## Values of volume per atom, formation energy and density for a set of crystals that contain gallium

This table lists the volume per atom, formation energy and density of 12 crystals that contain gallium. All values were calculated with r2SCAN in VASP.

```
crystal,volume per atom (Å³),formation energy (eV/atom),density (g/cm³)
ScGa2InO6 (R3),10.88,-2.4471,6.032
Cs3RbGa4S8 (C2),30.88,-1.2446,3.426
Mg2VGaP4 (I-4),21.98,-0.4325,2.768
Ga2In3P5 (C2),23.37,-0.4183,4.539
Al3GaSb3P (R3m),26.89,-0.3049,4.222
GaCuSe2 (R-3m),22.72,-0.3026,5.320
GaIn2BiP2 (P3m1),27.62,-0.2394,5.715
GaAlSb2 (P3m1),29.21,-0.2303,4.835
AlGa2InSb4 (P1),30.51,-0.2268,5.227
TiCr2Ga5 (I4/mmm),15.16,-0.2021,6.854
Ga3SbAs2 (P2/m),20.54,0.0134,6.479
Ga4C (P-43m),15.86,0.5294,6.092
```

The density and the formation energy tend to rise together in this table. A crystal with a higher density will most often have a higher formation energy. A few may break the pattern. The trend does not hold for every pair. Compare ScGa2InO6 with Al3GaSb3P. The density of ScGa2InO6 is 6.032 g/cm³, that of Al3GaSb3P is 4.222 g/cm³. But the formation energy of ScGa2InO6 is lower, at -2.4471 eV/atom against -0.3049 eV/atom. Another exception is GaCuSe2 compared with GaAlSb2. The density of GaCuSe2 is higher (5.320 g/cm³ vs. 4.835 g/cm³). Its formation energy, however, is lower (-0.3026 eV/atom vs. -0.2303 eV/atom).